**Crystals that contain silicon: density, shear modulus, elastic constant C12 and elastic constant C13**

This table reports calculated density, shear modulus, elastic constant C12 and elastic constant C13 for 11 crystals that contain silicon. The calculations were made with SevenNet-0 in SevenNet.

```
crystal     structure  density (g/cm³)  shear modulus (GPa)  C12 (GPa)  C13 (GPa)
CoPtW8Si2        P422           16.540                 55.4      293.8     209.39
ZnSiN2          P-6m2            4.889                 49.8      170.6     185.30
HfNiIrSi2       I-4m2           10.990                 36.4      183.0     183.47
HfNiRuSi2       I-4m2            8.969                 39.1      162.8     171.93
Ni4Si3Ge           R3            6.884                 24.0      156.5     153.06
CoNiRuSi6        I4mm            5.163                 13.7      138.1     152.42
HfTiSiGeO8      I-4m2            5.734                 77.8       92.7     146.18
ZnSiO3            R3c            5.391                118.0      186.6     100.31
Si3Sn2C5         P3m1            4.940                 95.7      131.9      94.43
Si7C            P-4m2            2.513                 41.5       66.5      83.05
Li2HgSiTe4      I-42m            5.049                  8.8       23.4      19.30
```

As a tendency, the elastic constant C12 and the elastic constant C13 rise together: the crystals whose elastic constant C12 is higher are mostly those whose elastic constant C13 is higher. ZnSiO3 does not fit this tendency: its elastic constant C12 is higher than that of HfNiRuSi2 (186.6 GPa against 162.8 GPa), yet its elastic constant C13 is lower (100.31 GPa against 171.93 GPa). Among these crystals, the elastic constant C12 reaches its maximum of 293.8 GPa for CoPtW8Si2 and its minimum of 23.4 GPa for Li2HgSiTe4. Although the elastic constant C12 is almost equal for HfNiIrSi2 (183.0 GPa) and ZnSiO3 (186.6 GPa), the elastic constant C13 is 183.47 GPa for HfNiIrSi2 and 100.31 GPa for ZnSiO3.